The table below lists the distance to the site's neighbours and maximum gap near the Fermi level of 7 aluminium-doped crystals that contain oxygen. I calculated all values with LDA in CP2K 2026.2.

```
crystal    crystal structure                                                               defect  mean distance to neighbours (Å)  max. gap near the Fermi level (eV)
TiO2                P4_2/mnm  Al-doped, +1.2% biaxial strain in the (001) plane, cell of 24 atoms                            1.932                                1.82
Zr2SiGeO8              P-4m2                                           Al-doped, cell of 24 atoms                            1.721                                4.59
ZnSnO3                   R3c                                           Al-doped, cell of 40 atoms                            1.945                                1.59
GeSnO4               P-42_1m                                           Al-doped, cell of 24 atoms                            1.916                                1.85
SiCO4                 C222_1                                           Al-doped, cell of 24 atoms                            1.719                                6.94
CdH2O2                 P-3m1   Al-doped, +1% biaxial strain in the (0001) plane, cell of 30 atoms                            1.957                                1.03
SiGeO4                  Cmmm                                           Al-doped, cell of 24 atoms                            1.862                                3.46
```

The largest distance to the site's neighbours in the table belongs to Al-doped CdH2O2, at 1.957 Å, and the smallest to Al-doped SiCO4, at 1.719 Å. Sorted by maximum gap near the Fermi level, the crystals stand in exactly the reverse order of that by distance to the site's neighbours, without exception. The mean distance to the site's neighbours is 1.767 Å for the 3 crystals that contain silicon and 1.938 Å for all other crystals here.